Table of maximum shift of a host atom and defect formation energy for a set of point defects in crystals that contain nitrogen

This table brings together the maximum shift of a host atom and defect formation energy of 13 point defects in crystals that contain nitrogen. The numbers come from calculations with PET-OMat-S+D3(BJ) in UPET 0.3.1.

```
crystal	crystal structure	defect	max. shift of a host atom (Å)	defect formation energy (eV)
MgZnSi2N4	Pc	Zn-on-Mg antisite, cell of 32 atoms	0.033	1.7
AlGaIn2N4	P3m1	Al-on-Ga antisite, cell of 32 atoms	0.055	-1.7
ScAlInN3	P3m1	N vacancy (next to 3 In and 3 Sc), cell of 23 atoms	0.084	2.7
GaAlN2	P-4m2	N vacancy, cell of 31 atoms	0.091	3.7
Y2Sc2AlN5	R-3m	N vacancy (next to 6 Sc), cell of 29 atoms	0.100	3.8
Sc2AlIn2N5	R3m	In-on-Al antisite, cell of 40 atoms	0.122	2.9
Ge2SiN4	I-42d	Ge vacancy, cell of 27 atoms	0.131	8.2
Sc5In2N7	C2/m	Sc vacancy (site 1 of 3), cell of 27 atoms	0.136	9.5
Ge3Sn3N8	C2	N vacancy (site 3 of 4), cell of 27 atoms	0.291	1.7
Mg2SiSnN4	I-4	Sn-on-Mg antisite (site 1 of 2), cell of 32 atoms	0.365	4.3
LaY3N4	Cmmm	Y interstitial, cell of 33 atoms	0.498	5.1
Al3BN4	Cmc2_1	Cu interstitial, cell of 33 atoms	0.899	5.4
MgSiN2	Pna2_1	Mg interstitial, cell of 33 atoms	1.551	7.2
```

At the top of the range, the defect formation energy of the Sc vacancy in Sc5In2N7 is highest, at 9.5 eV. At the bottom sits the Al-on-Ga antisite in AlGaIn2N4, with −1.7 eV. Sorting the table by maximum shift of a host atom shows that the defect formation energy mostly increases along with it, in the sense that a larger maximum shift of a host atom tends to go with a higher defect formation energy. Compare the N vacancy in Ge3Sn3N8 with the N vacancy in Y2Sc2AlN5: the maximum shift of a host atom is larger for the N vacancy in Ge3Sn3N8 (0.291 Å against 0.100 Å), while the defect formation energy is lower (1.7 eV against 3.8 eV).

All defects here are neutral. Their energies are for atoms exchanged with the pure elements.